For this table I ran SIESTA with revPBE+D3 on 6 crystals of three elements and took their shear modulus, bulk modulus, transverse speed of sound and formation energy from the output.

```
crystal   structure  shear modulus (GPa)  bulk modulus (GPa)  transverse speed of sound (km/s)  formation energy (eV/atom)
Sr2CaO3       P-3m1                   63               91.27                             3.732                      −2.947
Na9SbP2        Immm                   12               19.55                             2.282                      −0.363
GaIn2As3      I-4m2                   28               57.15                             2.303                      −0.300
GaIn2Sb3      I-4m2                   23               45.48                             2.049                      −0.154
Cd3SeS2        Imm2                   12               54.54                             1.546                      −0.697
Zn2CdTe3     C222_1                   16               47.30                             1.686                      −0.305
```

I get the highest transverse speed of sound for Sr2CaO3 (3.732 km/s) and the lowest transverse speed of sound for Cd3SeS2 (1.546 km/s). There is a loose tendency for crystals with a higher shear modulus to have a higher transverse speed of sound too. One case that goes against this is Zn2CdTe3 and Na9SbP2: Zn2CdTe3 has the higher shear modulus of the two (16 GPa against 12 GPa), yet its transverse speed of sound of 1.686 km/s is lower than the 2.282 km/s of Na9SbP2.